### Crystals of four elements: bulk modulus and shear modulus

In the following table I have gathered the bulk modulus and shear modulus of 15 crystals of four elements, which were obtained from Stillinger-Weber calculations carried out in LAMMPS. It should be said that the mean atomic mass does not come from the calculations but simply from the formula of each crystal.

\begin{tabular}{lrrrr}
\hline
crystal & structure & bulk modulus (GPa) & mean atomic mass (u) & shear modulus (GPa) \\
\hline
Zn3CdSe3S & R3m & 74 & 72.2 & 35 \\
Zn4TeSe2S & Cm & 79 & 72.4 & 34 \\
Zn5CdSe2S4 & Cm & 78 & 60.5 & 33 \\
Zn5Hg2TeS6 & R3m & 96 & 74.9 & 32 \\
Zn5TeSeS3 & C222\_1 & 81 & 63.0 & 29 \\
Cd4Hg2Se5S & P3m1 & 54 & 106.5 & 28 \\
Cd2Hg6Se3S5 & P3m1 & 61 & 114.1 & 25 \\
Cd6Te3Se2S & P31m & 48 & 103.9 & 25 \\
Zn3Cd2Te3Se2 & R3m & 55 & 96.2 & 25 \\
ZnCd2Te2Se & I-4m2 & 49 & 104.1 & 23 \\
Cd3HgTe3S & Imm2 & 47 & 119.1 & 21 \\
Cd2HgTe2Se & Imm2 & 46 & 126.6 & 20 \\
CdHg2Te2S & Imm2 & 47 & 133.5 & 18 \\
Zn3Hg2Te4Se & Imm2 & 50 & 118.7 & 18 \\
Hg4TeSe2S & Pm & 52 & 140.0 & 18 \\
\hline
\end{tabular}

Taking only the 8 crystals that contain mercury, the mean shear modulus is 22 GPa, while for the remaining crystals it is 29 GPa. In most cases, the crystals with a higher mean atomic mass are the ones whose shear modulus is lower, so the two properties tend to change in opposite directions. Zn3CdSe3S does not follow this trend, however: its mean atomic mass is higher than that of Zn5CdSe2S4 (72.2 u against 60.5 u), yet its shear modulus, 35 GPa, is higher than the 33 GPa of Zn5CdSe2S4. The crystals Zn4TeSe2S and Zn5TeSeS3 break the pattern as well, since Zn4TeSe2S combines the higher mean atomic mass of the two (72.4 u vs. 63.0 u) with a higher shear modulus (34 GPa vs. 29 GPa).